UPET calculations with PET-OMat-S give the bulk modulus and minimum optical phonon frequency of the 9 crystals that contain silicon listed here.

```
crystal     structure  bulk modulus (GPa)  min. optical phonon at Γ (cm⁻¹)
MnCo2RuSi2      P-3m1                 206                            174.2
VCrSi2           P2_1                 175                            163.3
HfCo2Si        P4/mmm                 182                            120.4
NiRu3Si3Ge         Pm                 192                            117.0
W3Si4Ge2         Fmm2                 198                            115.2
Rh2SiGe        Pmn2_1                 172                            109.7
Y2Ru2SiGe      Pmn2_1                 121                            105.3
Zr2Si3Pb         C2/m                 104                             63.3
Si7Ge2Pb          R3m                  69                             26.7
```

Minimum optical phonon frequency and bulk modulus tend to increase together across the table. Counter to this, the bulk modulus of VCrSi2 (175 GPa) is lower than that of W3Si4Ge2 (198 GPa), although VCrSi2 has the higher minimum optical phonon frequency (163.3 cm⁻¹ against 115.2 cm⁻¹).